## Density of states near the Fermi level, outward shift of the neighbours, maximum shift of a host atom and defect formation energy across point defects in crystals that contain nitrogen

For 13 point defects in crystals that contain nitrogen, the density of states near the Fermi level, outward shift of the neighbours, maximum shift of a host atom and defect formation energy were calculated with r2SCAN using VASP, and the results are collected below.

| crystal | crystal structure | defect | DOS within 0.4 eV of the Fermi level (states/eV per atom) | mean outward shift of neighbours (Å) | max. shift of a host atom (Å) | defect formation energy (eV) |
|---|---|---|---|---|---|---|
| HfTi3C2N2 | Pmmm | Ti vacancy (next to 2 C and 4 N), cell of 31 atoms | 0.23 | 0.1 | 0.15 | 4.89 |
| Ti8CN3 | P-4m2 | Ti vacancy (site 3 of 4), cell of 23 atoms | 0.62 | 0.0 | 0.18 | 4.63 |
| HfMoN2 | P-6 | Mo vacancy (3-fold site), cell of 35 atoms | 0.27 | 0.0 | 0.07 | 3.89 |
| Hf4CN3 | R-3m | N vacancy (site 1 of 2), cell of 31 atoms | 0.24 | 0.0 | 0.04 | 3.69 |
| ZrHf4N5 | I4/m | N vacancy (next to 4 Hf and 2 Zr), cell of 29 atoms | 0.31 | 0.0 | 0.04 | 3.55 |
| TiNb7N8 | Pmm2 | N vacancy (site 1 of 4), cell of 31 atoms | 0.28 | 0.0 | 0.04 | 3.23 |
| Ti4NbN5 | C2/m | Ti vacancy (site 1 of 2), cell of 29 atoms | 0.36 | 0.1 | 0.15 | 2.68 |
| NbCr2MoN2 | P4mm | N vacancy (next to 1 Cr, 4 Mo and 1 Nb), cell of 23 atoms | 0.45 | -0.1 | 0.20 | 1.09 |
| Ba3N | P6_3/mcm | N vacancy, cell of 23 atoms | 0.96 | 0.2 | 0.25 | 0.56 |
| CaN2 | I4/mmm | N vacancy, cell of 23 atoms | 0.46 | -0.4 | 0.39 | 0.28 |
| TaNb3N4 | P-6m2 | Ta-on-Nb antisite (site 2 of 2), cell of 32 atoms | 0.17 | 0.0 | 0.01 | 0.18 |
| Zr3HfCN3 | R3m | Hf-on-Zr antisite (site 3 of 3), cell of 32 atoms | 0.26 | 0.0 | 0.03 | -0.10 |
| ZrTaNb2N4 | P-6m2 | Zr-on-Nb antisite, cell of 32 atoms | 0.26 | 0.0 | 0.04 | -1.13 |

Looking at the maximum shift of a host atom, the Ta-on-Nb antisite in TaNb3N4 is at the low end of the table with 0.01 Å and the N vacancy in CaN2 at the high end with 0.39 Å. In general, where the maximum shift of a host atom is larger, the density of states near the Fermi level is higher too, with some exceptions. The Ti vacancy in HfTi3C2N2 and the N vacancy in ZrHf4N5 go against this: the Ti vacancy in HfTi3C2N2 has a maximum shift of a host atom of 0.15 Å and the N vacancy in ZrHf4N5 one of 0.04 Å, but the density of states near the Fermi level is 0.23 states/eV per atom for the Ti vacancy in HfTi3C2N2 and 0.31 states/eV per atom for the N vacancy in ZrHf4N5, so that of the Ti vacancy in HfTi3C2N2 is lower. The 3 crystals that contain zirconium have a mean maximum shift of a host atom of 0.04 Å, the others one of 0.15 Å.

The defects carry no charge, and the energies assume atoms are exchanged with the pure elements.